Crystals that contain scandium and their calculated Debye temperature, maximum zone-centre phonon frequency without LO shift and density of states near the Fermi level

For this part of the work we calculated the Debye temperature, maximum zone-centre phonon frequency without LO shift and density of states near the Fermi level of 8 crystals that contain scandium, using r2SCAN as implemented in the unnamed code, and the results are collected in the table below.

```
crystal     structure  elastic Debye temperature (K)  max. phonon at Γ, no LO shift (cm⁻¹)  DOS within 0.2 eV of the Fermi level (states/eV per atom)
ScIrSi3          I4mm                         348.21                                459.11                                                        0.3
LiSc2Rh       Heusler                         311.86                                400.11                                                        0.6
Sc2Ge        P6_3/mmc                         340.08                                270.88                                                        1.3
ScCu        CsCl type                         372.09                                193.23                                                        0.6
Sc3HfN4         Pm-3m                         764.46                                549.08                                                        0.1
YSc2InAs4      I4/mmm                         345.74                                231.39                                                        0.1
Sc3Tl      Cu3Au type                         246.74                                228.64                                                        2.0
ScAg        CsCl type                         282.08                                164.24                                                        0.7
```

Of all the entries, Sc3HfN4 shows the highest Debye temperature, namely 764.46 K, and Sc3Tl the lowest, namely 246.74 K. On the whole, crystals with a higher density of states near the Fermi level tend to have a lower Debye temperature, although the trend is not without exceptions. This tendency does not hold everywhere. ScCu has a higher density of states near the Fermi level than YSc2InAs4 (0.6 states/eV per atom against 0.1 states/eV per atom), yet its Debye temperature of 372.09 K is higher than the 345.74 K of YSc2InAs4.